# Table of maximum gap near the Fermi level, distance to the site's neighbours, maximum atomic spin moment and change in volume per atom, point defects in crystals that contain yttrium

This table holds calculated maximum gap near the Fermi level, distance to the site's neighbours, maximum atomic spin moment and change in volume per atom for 9 point defects in crystals that contain yttrium. The method was PBE, and the program was VASP 6.6.1.

| crystal | crystal structure | defect | max. gap near the Fermi level (eV) | mean distance to neighbours (Å) | max. spin moment of an atom (μB) | change in volume (%) |
|---|---|---|---|---|---|---|
| YTaO4 | C2/c | 25% Ti | 2.787 | 2.271 | 0.873 | -3.59 |
| LiYS2 | R-3m | 14.3% Ti | 1.447 | 2.551 | 0.729 | -2.52 |
| YAuO2 | P6_3/mmc | N-doped, −1.5% biaxial strain in the (0001) plane, cell of 32 atoms | 2.416 | 2.227 | 0.342 | 0.11 |
| La5YO9 | R3 | N-doped, cell of 30 atoms | 3.217 | 2.420 | 0.434 | 0.18 |
| LuY2ScO6 | R3 | Ca-doped, cell of 40 atoms | 4.588 | 2.392 | 0.062 | 0.24 |
| Y2O3 | P-3m1 | N-doped, +1% biaxial strain in the (0001) plane, cell of 30 atoms | 2.872 | 2.611 | 0.509 | 0.25 |
| YNbO4 | P2/c | N-doped, cell of 24 atoms | 2.077 | 1.984 | 0.415 | 0.71 |
| YScAl4N6 | Cm | 16.7% C | 1.338 | 2.002 | 0.325 | 2.27 |
| LaYAl2O6 | R32 | Sn-doped, cell of 40 atoms | 3.026 | 2.165 | 0.310 | 4.57 |

A larger change in volume per atom usually goes with a smaller maximum atomic spin moment in this table. N-doped Y2O3 goes against this. Its change in volume per atom is larger than that of N-doped YAuO2 (0.25 % against 0.11 %). Yet its maximum atomic spin moment is larger (0.509 μB against 0.342 μB).